For 6 crystals of three elements, the table gives the maximum atomic spin moment, degree of spin polarisation near the Fermi level and Fermi velocity as calculated in VASP at the r2SCAN+rVV10 level. These calculations start from structures relaxed with rev-vdW-DF2. No calculation is needed for the mean atomic mass, since the formula determines it.

```json
[
  {"crystal": "Co2NF (R3m)", "max. spin moment of an atom (μB)": 2.0, "degree of spin polarisation (%)": 13.33, "mean atomic mass (u)": 37.72, "mean Fermi velocity (×10⁵ m/s)": 3.1},
  {"crystal": "Fe2PCl (P4mm)", "max. spin moment of an atom (μB)": 2.6, "degree of spin polarisation (%)": 5.33, "mean atomic mass (u)": 44.53, "mean Fermi velocity (×10⁵ m/s)": 3.2},
  {"crystal": "CdFeO2 (P4/mmm)", "max. spin moment of an atom (μB)": 3.5, "degree of spin polarisation (%)": 62.90, "mean atomic mass (u)": 50.06, "mean Fermi velocity (×10⁵ m/s)": 3.6},
  {"crystal": "CrSbCl (P3m1)", "max. spin moment of an atom (μB)": 3.7, "degree of spin polarisation (%)": 58.64, "mean atomic mass (u)": 69.74, "mean Fermi velocity (×10⁵ m/s)": 3.3},
  {"crystal": "Fe2TeSe (P4mm)", "max. spin moment of an atom (μB)": 2.5, "degree of spin polarisation (%)": 34.76, "mean atomic mass (u)": 79.57, "mean Fermi velocity (×10⁵ m/s)": 3.6},
  {"crystal": "VGe2Bi (R3m)", "max. spin moment of an atom (μB)": 1.8, "degree of spin polarisation (%)": 53.24, "mean atomic mass (u)": 101.30, "mean Fermi velocity (×10⁵ m/s)": 4.9}
]
```

Of all entries, VGe2Bi has the highest Fermi velocity (4.9 ×10⁵ m/s) and Co2NF the lowest Fermi velocity (3.1 ×10⁵ m/s). There is a tendency for the Fermi velocity to be higher when the mean atomic mass is higher. The tendency does not hold for CrSbCl and CdFeO2. Although CrSbCl has a higher mean atomic mass (69.74 u against 50.06 u), its Fermi velocity of 3.3 ×10⁵ m/s is lower than the 3.6 ×10⁵ m/s of CdFeO2.